### Crystals that contain selenium compared by mean nearest-neighbour distance and maximum zone-centre phonon frequency without LO shift

With PBE in GPAW 26.7.0, we calculate the mean nearest-neighbour distance and maximum zone-centre phonon frequency without LO shift of 9 crystals that contain selenium and list them below.

| crystal | structure | mean nearest-neighbour distance (Å) | max. phonon at Γ, no LO shift (cm⁻¹) |
|---|---|---|---|
| ZnAl2Se4 | I-4 | 2.44 | 362.4 |
| InCuSeS | Cc | 2.41 | 286.1 |
| Cd4TeSeS2 | P3m1 | 2.61 | 271.5 |
| GaCuSe2 | I-42d | 2.45 | 235.3 |
| NaBiSe2 | P4/mmm | 2.90 | 207.3 |
| CuSbTeSe | P3m1 | 2.65 | 178.0 |
| GaAuTeSe | P4/mmm | 2.83 | 173.2 |
| NaCuSe | P4/nmm | 2.71 | 172.6 |
| BaAu2Se2 | I4/mmm | 2.94 | 139.2 |

The mean nearest-neighbour distance ranges from 2.41 Å for InCuSeS to 2.94 Å for BaAu2Se2. Crystals with a higher maximum zone-centre phonon frequency without LO shift mostly have a smaller mean nearest-neighbour distance. Compare NaBiSe2 and NaCuSe. The maximum zone-centre phonon frequency without LO shift of NaBiSe2 is higher, 207.3 cm⁻¹ against 172.6 cm⁻¹, but its mean nearest-neighbour distance is larger: 2.90 Å against 2.71 Å.